Computed with PBEsol (unnamed code): formation energy, Young's modulus, Debye temperature and elastic constant C13 for 6 crystals that contain tin.

| crystal | formation energy (eV/atom) | Young's modulus (GPa) | elastic Debye temperature (K) | C13 (GPa) |
|---|---|---|---|---|
| SnPb6Se7 (R-3m) | -0.5264 | 77.1 | 212 | 41.9 |
| Sn3SeS2 (P-3m1) | -0.4599 | 78.0 | 266 | 47.6 |
| GeSn2C (P6_3mc) | 0.6541 | 82.8 | 271 | 46.7 |
| NiIrSn4 (P4/mmm) | -0.2735 | 105.8 | 245 | 80.1 |
| Si13Sn (R3) | 0.0304 | 141.3 | 547 | 42.5 |
| Si2SnC (P31m) | 0.3248 | 171.8 | 501 | 52.8 |

The formation energy ranges from -0.5264 eV/atom for SnPb6Se7 to 0.6541 eV/atom for GeSn2C. A higher Debye temperature usually goes with a higher formation energy. An exception: Si13Sn has a higher Debye temperature than GeSn2C (547 K, 271 K), and still its formation energy is lower (0.0304 eV/atom, 0.6541 eV/atom).